Crystals that contain molybdenum compared by minimum direct gaps

This table brings together 10 crystals that contain molybdenum and their minimum direct gaps. The numbers come from LDA calculations run in GPAW. For the geometry, we relied on structures that had already been relaxed with PBE+D3(BJ). Keep in mind that the mean atomic mass column is taken from the formula, not from the calculations.

| crystal | structure | minimum direct gap (eV) | mean atomic mass (u) |
|---|---|---|---|
| WMoTeSe3 | P3m1 | 1.32 | 107.4 |
| WMoS4 | Cm | 1.54 | 68.0 |
| WMoO4 | Cm | 1.32 | 57.3 |
| W3MoSe3S5 | Cm | 1.29 | 87.1 |
| WMoSe4 | Pmmn | 1.03 | 99.3 |
| W3MoSe4S4 | P-6m2 | 0.69 | 91.0 |
| WMoSe4 | P-6m2 | 1.32 | 99.3 |
| MoSeS | P-3m1 | 1.57 | 69.0 |
| MoS2 | P6_3/mmc | 1.68 | 53.4 |
| W2MoS6 | Cm | 1.47 | 72.9 |

The minimum direct gap ranges from 0.69 eV for W3MoSe4S4 up to 1.68 eV for MoS2. On the whole, crystals with a larger minimum direct gap have a lower mean atomic mass, though not every pair follows this.

Not every crystal fits, though. WMoTeSe3 has a larger minimum direct gap than W3MoSe4S4 (1.32 eV against 0.69 eV), yet a higher mean atomic mass (107.4 u against 91.0 u). WMoSe4 (P-6m2) is a further exception. Its minimum direct gap is larger than that of W3MoSe3S5 (1.32 eV against 1.29 eV), yet its mean atomic mass is higher than that of W3MoSe3S5 (99.3 u against 87.1 u). Taking the 6 crystals that contain selenium on their own, their minimum direct gap averages 1.20 eV. For the remaining crystals the mean is 1.50 eV.